The table below lists the electron affinity, ionisation energy, surface energy and minimum direct gap of 17 films with (010) faces, calculated with PBEsol in Quantum ESPRESSO.

\begin{tabular}{lrrrrrr}
\hline
crystal & crystal structure & film & electron affinity (eV) & ionisation energy (eV) & surface energy (J/m²) & minimum direct gap (eV) \\
\hline
BaSnO2(010) & P2\_1/c & 16.4 Å & 1.738 & 3.5 & 0.282 & 1.722 \\
Sn2Pb3Te3Se2(010) & Imm2 & 9.4 Å & 3.874 & 4.2 & 0.249 & 0.507 \\
Sb2Te2Se(010) & C2/m & 6.3 Å & 4.328 & 4.6 & 0.365 & 0.279 \\
Pb2TeS(010) & C2/m & 17.6 Å & 3.923 & 4.7 & 0.316 & 0.757 \\
In2SbAs(010) & Cm & 13.4 Å & 4.164 & 4.7 & 0.479 & 0.519 \\
AgBiO2(010) & C2/m & 5.3 Å & 3.510 & 4.8 & 0.500 & 1.316 \\
Ge4TeSeS2(010) & Cm & 4.0 Å & 3.978 & 4.9 & 0.246 & 0.999 \\
AlB3PN3(010) & Cm & 7.0 Å & 4.217 & 5.1 & 1.182 & 0.890 \\
Zn5TeSeS3(010) & Imm2 & 5.9 Å & 3.755 & 5.1 & 0.459 & 1.467 \\
Al2GaIn2As5(010) & Cm & 6.2 Å & 4.819 & 5.1 & 0.699 & 0.672 \\
Al3Ga2As2P3(010) & Cm & 7.8 Å & 4.323 & 5.4 & 0.853 & 1.394 \\
Li2HfO3(010) & C2/c & 8.9 Å & 2.321 & 5.6 & 2.598 & 3.273 \\
Al3Ga2P4N(010) & Cm & 3.7 Å & 3.613 & 5.9 & 0.726 & 2.293 \\
BaSrI2F2(010) & P2\_1/m & 4.6 Å & 1.874 & 6.3 & 0.278 & 4.538 \\
Ti2N2O(010) & Cc & 10.2 Å & 4.709 & 6.4 & 1.374 & 1.708 \\
HfTiO4(010) & P2\_12\_12 & 7.6 Å & 3.851 & 6.5 & 1.398 & 2.666 \\
Al2SiGeO7(010) & Cm & 7.9 Å & 4.528 & 7.4 & 1.666 & 2.960 \\
\hline
\end{tabular}

At the top of the range for surface energy was Li2HfO3(010) with 2.598 J/m². At the bottom was Ge4TeSeS2(010) with 0.246 J/m². In most cases, the crystals with the higher surface energy also showed the higher ionisation energy. Comparing AgBiO2(010) with BaSrI2F2(010) gave an exception. AgBiO2(010) had a higher surface energy, 0.500 J/m² against 0.278 J/m², and still an ionisation energy that was lower, 4.8 eV against 6.3 eV. We saw the same kind of deviation for Sb2Te2Se(010) and Ge4TeSeS2(010). Here Sb2Te2Se(010) showed the higher surface energy (0.365 J/m², compared with 0.246 J/m² for Ge4TeSeS2(010)), but the ionisation energy computed for Sb2Te2Se(010), 4.6 eV, was lower than the 4.9 eV computed for Ge4TeSeS2(010). A similar surface energy did not mean a similar ionisation energy: BaSnO2(010) had 0.282 J/m² and 3.5 eV, BaSrI2F2(010) had 0.278 J/m² and 6.3 eV. Taking only the 6 crystals that contain oxygen gave a mean surface energy of 1.303 J/m². The other crystals averaged 0.532 J/m².